Results for crystals of three elements: maximum zone-centre phonon frequency without LO shift and elastic constant C11

The table below lists the maximum zone-centre phonon frequency without LO shift and elastic constant C11 of 9 crystals of three elements, which I calculated with PET-OMat-S in UPET. Note on the mean atomic mass: it follows from the formula and does not depend on the calculations.

| crystal | structure | max. phonon at Γ, no LO shift (cm⁻¹) | mean atomic mass (u) | C11 (GPa) |
|---|---|---|---|---|
| CuPd2Sn | P-6m2 | 205.98 | 98.77 | 108 |
| LiPt3B | P6/mmm | 636.12 | 120.60 | 259 |
| CrTeO6 | P4mm | 1003.33 | 34.45 | 249 |
| NiRu3Si8 | R-3m | 335.93 | 48.88 | 180 |
| AlIn2As3 | I-4m2 | 331.90 | 80.23 | 99 |
| BaLi2Se2 | I4/mmm | 379.14 | 61.83 | 82 |
| AuSnSb | P2_13 | 146.61 | 145.81 | 96 |
| TaMo5N6 | P-6m2 | 578.56 | 62.06 | 554 |
| ZrNbO4 | P-4m2 | 604.83 | 41.35 | 338 |

The maximum zone-centre phonon frequency without LO shift and the elastic constant C11 mostly rise together in this table: a higher maximum zone-centre phonon frequency without LO shift usually goes with a higher elastic constant C11. This does not hold for CrTeO6 and TaMo5N6. Although the maximum zone-centre phonon frequency without LO shift of CrTeO6 is higher (1003.33 cm⁻¹ compared with 578.56 cm⁻¹), its elastic constant C11 of 249 GPa is lower than the 554 GPa of TaMo5N6. In this set, the maximum zone-centre phonon frequency without LO shift is highest for CrTeO6 and lowest for AuSnSb.